# Density of states near the Fermi level, surface energy and work function of films that contain molybdenum

For 11 films that contain molybdenum, density of states near the Fermi level, surface energy and work function were computed. The method was PBE, and the program was Quantum ESPRESSO 7.5. The table shows the results.

| crystal | crystal structure | film | DOS within 0.2 eV of the Fermi level (states/eV per atom) | surface energy (J/m²) | work function (eV) |
|---|---|---|---|---|---|
| MoSiC2(11-20) | R3m | 7.8 Å | 0.47 | 1.8 | 4.578 |
| MoN(10-10) | P6_3/mmc | 7.4 Å | 0.62 | 2.0 | 4.727 |
| CoNiMoSi6(100) | I4mm | 3.6 Å | 0.60 | 1.4 | 4.483 |
| TiMo5(100) | P2/m | 11.0 Å | 0.93 | 3.2 | 3.846 |
| WMo4(100) | C2/m | 12.9 Å | 0.74 | 3.0 | 4.155 |
| NbMo2(0001) | CdI2 type | 8.4 Å | 0.98 | 3.1 | 3.973 |
| Ni2WMo2(100) | C2/m | 15.9 Å | 0.87 | 2.8 | 4.255 |
| WMo2(010) | Fmmm | 9.0 Å | 0.93 | 3.0 | 4.690 |
| TiMoN2(11-20) | P-6m2 | 7.2 Å | 0.67 | 2.6 | 4.037 |
| Nb2WMo(010) | Cmm2 | 9.2 Å | 0.91 | 2.6 | 4.547 |
| NbMo(010) | Cmmm | 13.8 Å | 0.83 | 2.4 | 4.494 |

Where the surface energy is higher, the density of states near the Fermi level is mostly higher too. WMo4(100) and Nb2WMo(010) break the trend. The surface energy is higher for WMo4(100) (3.0 J/m²) than for Nb2WMo(010) (2.6 J/m²). The density of states near the Fermi level is lower for WMo4(100) (0.74 states/eV per atom) than for Nb2WMo(010) (0.91 states/eV per atom).

NbMo2(0001) has the highest density of states near the Fermi level in the table, 0.98 states/eV per atom. The lowest density of states near the Fermi level belongs to MoSiC2(11-20), with 0.47 states/eV per atom. 3 crystals contain niobium. Their mean density of states near the Fermi level is 0.91 states/eV per atom. For the others it is 0.73 states/eV per atom.